The table below lists the maximum shift of a host atom and gap between filled and empty levels of 11 point defects in crystals that contain hafnium, which I calculated with LDA in VASP 6.6.1.

| crystal | crystal structure | defect | max. shift of a host atom (Å) | gap between filled and empty levels (eV) |
|---|---|---|---|---|
| ZrHf3O8 | P2/m | Zr-on-Hf antisite (site 1 of 2), cell of 24 atoms | 0.02 | 3.765 |
| Hf3SnO8 | P3m1 | O vacancy (site 4 of 4), cell of 35 atoms | 0.45 | 3.259 |
| HfGeSn2O8 | Cmm2 | O vacancy (site 1 of 4), cell of 23 atoms | 0.61 | 2.124 |
| HfS2 | – | S-on-Hf antisite, sheet, cell of 36 atoms | 0.17 | 1.231 |
| HfO2 | P4_2/nmc | O vacancy, +2.25% biaxial strain in the (001) plane, cell of 23 atoms | 0.08 | 1.144 |
| HfSnO4 | Cmmm | O vacancy (next to 1 Hf and 2 Sn), cell of 23 atoms | 0.17 | 1.045 |
| HfPdSn | half-Heusler | Pd-on-Sn antisite, cell of 24 atoms | 0.05 | 0.000 |
| HfGeO4 | Cmmm | H interstitial, cell of 25 atoms | 0.25 | 0.000 |
| HfSi2N4 | Pm | N vacancy (site 8 of 8), cell of 27 atoms | 0.14 | 0.000 |
| CaHfO2F2 | R3m | Ca vacancy, cell of 23 atoms | 0.37 | 0.000 |
| HfSiSe | P4/nmm | Si-on-Se antisite, −1% biaxial strain in the (001) plane, cell of 24 atoms | 0.04 | 0.000 |

Taking only the 7 crystals that contain oxygen, I get a mean gap between filled and empty levels of 1.620 eV, compared with 0.308 eV for all other entries. Gap between filled and empty levels and maximum shift of a host atom do not appear to be related in any obvious way here.